## Table of crystals that contain arsenic with bulk modulus and elastic constant C13

Here are 15 crystals that contain arsenic with their bulk modulus and elastic constant C13. These values come from PBEsol calculations run in VASP.

```
crystal	structure	bulk modulus (GPa)	C13 (GPa)
Ga3In2As4P	R3m	64.58	34.1
SrLiAs	P-6m2	40.89	10.4
Al7Sb2As2P3	R3m	70.15	37.7
Al4InAs3P2	R3m	73.45	39.9
GaIn4As5	R3m	57.30	32.7
Mg4AsCl5	P-62m	34.19	13.0
SrCa2AsN	P4/mmm	60.50	17.2
Sr2NiCuAs2	P-6m2	70.20	34.8
AlB3AsP3	P3m1	125.14	45.4
SrMg2AsP	P3m1	54.20	28.0
SrCa2As2	P-3m1	39.46	28.7
CaLiAs	P-6m2	45.08	7.7
Ca2MgAsN	P4/mmm	72.52	34.6
Al2SbAs	R3m	60.81	33.1
GaB5As3P3	P3m1	130.31	58.1
```

Looking down the columns, crystals with a higher elastic constant C13 usually also show a higher bulk modulus. Compare Al7Sb2As2P3 with Ca2MgAsN. Although Al7Sb2As2P3 has the higher elastic constant C13, 37.7 GPa against 34.6 GPa, its bulk modulus of 70.15 GPa is lower than that of Ca2MgAsN, 72.52 GPa.

Of all the entries, CaLiAs has the lowest elastic constant C13 (7.7 GPa), while GaB5As3P3 has the highest (58.1 GPa). Among the 6 crystals that contain phosphorus, the mean elastic constant C13 is 40.5 GPa. The remaining crystals give 23.6 GPa.